This table collects our r2SCAN results for the change in volume per atom and gap between filled and empty levels of 6 point defects in crystals that contain oxygen. We run all calculations in the unnamed code.

```
crystal	crystal structure	defect	change in volume (%)	gap between filled and empty levels (eV)
LiNbO2	P6_3/mmc	25% Se	20.139	0.98
BaZrO3	cubic perovskite	Br-doped, cell of 40 atoms	3.318	0.00
Sr3Ti2O7	I4/mmm	Zr-doped, cell of 48 atoms	2.010	2.36
PbO2	rutile	3.12% C	1.162	0.00
LiNbO3	R3c	12.5% Cu	0.799	1.62
LiLa2FeO6	R-3	Hf-doped, cell of 40 atoms	0.356	0.10
```

Sorting by change in volume per atom leaves the gap between filled and empty levels without a clear pattern.